### Elastic constant C13, bulk modulus, density and volume per atom across crystals that contain carbon

Below are CHGNet 0.3.0 values of elastic constant C13, bulk modulus, density and volume per atom for 8 crystals that contain carbon, obtained with the chgnet package.

\begin{tabular}{lrrrr}
\hline
crystal & C13 (GPa) & bulk modulus (GPa) & density (g/cm³) & volume per atom (Å³) \\
\hline
CO2 (P4\_12\_12) & 37 & 99.78 & 3.117 & 7.81 \\
CaCoCO2 (P4/mmm) & 114 & 145.46 & 4.484 & 10.59 \\
WC (WC type) & 159 & 224.77 & 15.319 & 10.62 \\
SrCoCO2 (P4/mmm) & 73 & 146.59 & 5.550 & 11.40 \\
CdCO3 (R-3c) & 67 & 80.68 & 4.734 & 12.10 \\
SrFeCO2 (P4/mmm) & 45 & 89.30 & 5.141 & 12.11 \\
BaCoCO2 (P4/mmm) & 65 & 123.88 & 6.075 & 13.14 \\
Y2C (R-3m) & 22 & 39.36 & 4.432 & 23.71 \\
\hline
\end{tabular}

A higher elastic constant C13 tends to go with a higher bulk modulus. The trend does not hold for CdCO3 and CO2: with a higher elastic constant C13 (67 GPa against 37 GPa), CdCO3 has a lower bulk modulus (80.68 GPa against 99.78 GPa). With only one element changing down its group, the bulk modulus goes up and down: CaCoCO2 145.46 GPa, SrCoCO2 146.59 GPa, BaCoCO2 123.88 GPa. The bulk modulus is highest for WC, at 224.77 GPa, and lowest for Y2C, at 39.36 GPa. Calculations of this kind cannot confirm that every crystal here can be made. Some exist only on paper.